A table of Fermi velocity and density of states near the Fermi level for crystals that contain mercury

We calculated the Fermi velocity and density of states near the Fermi level of 7 crystals that contain mercury with TPSS, using VASP, and collect the results here. All calculations start from structures relaxed with PBEsol. Unlike the other columns, the mean atomic mass is taken from the formula rather than calculated.

```
crystal   structure  mean atomic mass (u)  mean Fermi velocity (×10⁵ m/s)  DOS within 0.2 eV of the Fermi level (states/eV per atom)
CoHgO2          R3m                    73                             2.2                                                      0.336
Hg2AsF         P3m1                   124                             6.6                                                      0.279
ZrHg3    Cu3Au type                   173                             4.1                                                      0.816
Hg2TeS         R-3m                   140                             5.8                                                      0.503
Hg2AsBr        P3m1                   139                             6.9                                                      0.274
Hg2AsI         P3m1                   151                             6.8                                                      0.291
Hg2AsCl        P3m1                   128                             6.9                                                      0.267
```

The density of states near the Fermi level spans from 0.267 states/eV per atom for Hg2AsCl to 0.816 states/eV per atom for ZrHg3. On the whole, a higher Fermi velocity goes with a lower density of states near the Fermi level, but not in every case. Compare ZrHg3 and CoHgO2. The Fermi velocity is higher for ZrHg3 (4.1 ×10⁵ m/s against 2.2 ×10⁵ m/s), but the density of states near the Fermi level of ZrHg3 is higher (0.816 states/eV per atom against 0.336 states/eV per atom), contrary to the trend. The mean density of states near the Fermi level is 0.278 states/eV per atom for the 4 crystals that contain arsenic and 0.552 states/eV per atom for all others.